### Computed minimum direct gaps in crystals of space group I4/mmm

For 10 crystals of space group I4/mmm I calculated the minimum direct gaps with MS2, using VASP. The results are in the table. All structures had been relaxed with PBE first, and the calculations here were done on those. I took the mean atomic mass directly from the formula, as it did not come out of the calculations.

```
crystal   mean atomic mass (u)  minimum direct gap (eV)
Sr3Hf2O7                  61.0                    4.118
Sr2HfO4                   59.7                    4.062
Ba2HfO4                   73.9                    3.827
BaO2                      56.4                    2.660
Y2TeO2                    67.5                    2.539
La2TeO2                   87.5                    2.418
Ba4CaO5                   66.9                    2.358
Ta2O5                     63.1                    1.806
Nb2O5                     38.0                    1.222
Ba4PbO5                   83.7                    1.144
```

The mean atomic mass did not follow the minimum direct gap in any clear way here.